Crystals of space group P-6m2 and their c-axis Drude plasma energy, c-axis product of resistivity and mean free path and lattice parameter a

Calculations with PBEsol in GPAW provided the c-axis Drude plasma energy, c-axis product of resistivity and mean free path and lattice parameter a for the 9 crystals of space group P-6m2 in the following table. The column of mean atomic mass derives from the chemical formula rather than from the calculations.

| crystal | c-axis Drude plasma energy (eV) | mean atomic mass (u) | c-axis product of resistivity and mean free path (×10⁻¹⁶ Ω m²) | a (Å) |
|---|---|---|---|---|
| TaRuGe | 6.87 | 118.2 | 6.15 | 4.2505 |
| RuMoGe | 4.66 | 89.9 | 15.17 | 4.2109 |
| BaPtSb | 1.72 | 151.4 | 57.52 | 4.5357 |
| ZrTaN2 | 5.83 | 75.0 | 7.50 | 3.0341 |
| Ta2AsP | 2.43 | 116.9 | 40.12 | 3.3276 |
| VRuGe | 6.07 | 74.9 | 5.88 | 4.1543 |
| ZrHfN2 | 7.17 | 74.4 | 6.46 | 3.1441 |
| TaW2C3 | 2.15 | 97.4 | 33.80 | 2.9341 |
| Mo2AsP | 5.93 | 74.4 | 8.90 | 3.2543 |

In general, a larger c-axis product of resistivity and mean free path goes with a lower c-axis Drude plasma energy in this table, though not in every case. For ZrHfN2 and VRuGe, the tendency is reversed. Although ZrHfN2 has the larger c-axis product of resistivity and mean free path (6.46 ×10⁻¹⁶ Ω m² against 5.88 ×10⁻¹⁶ Ω m²), its c-axis Drude plasma energy of 7.17 eV is higher than that of VRuGe, 6.07 eV. For c-axis product of resistivity and mean free path, the extremes are BaPtSb with 57.52 ×10⁻¹⁶ Ω m² and VRuGe with 5.88 ×10⁻¹⁶ Ω m². A mean c-axis product of resistivity and mean free path of 9.07 ×10⁻¹⁶ Ω m² holds for the 3 crystals that contain germanium, against 25.72 ×10⁻¹⁶ Ω m² for all others.